Calculations with LDA in FLEUR MaX-R8.1 give the band gaps listed below for 6 crystals of space group I-4. The geometries used here come from a relaxation carried out beforehand with HSE06. The mean atomic masses are obtained from the formulas, not from the calculations.

| crystal | band gap (eV) | mean atomic mass (u) |
|---|---|---|
| ZnAg2SnS4 | 0.388 | 66.0 |
| Al2CuAuSe4 | 0.438 | 78.8 |
| CuAgHgSiTe4 | 0.000 | 113.8 |
| ZnCuAgSnS4 | 0.162 | 60.5 |
| MgZnGe2As4 | 0.170 | 66.8 |
| Ga2CuAgSe4 | 0.000 | 78.3 |

In this set of crystals, the band gap does not follow the mean atomic mass in any recognizable way. For Al2CuAuSe4 and Ga2CuAgSe4, the mean atomic mass is nearly equal (78.8 u and 78.3 u), while the band gap differs markedly (0.438 eV and 0.000 eV).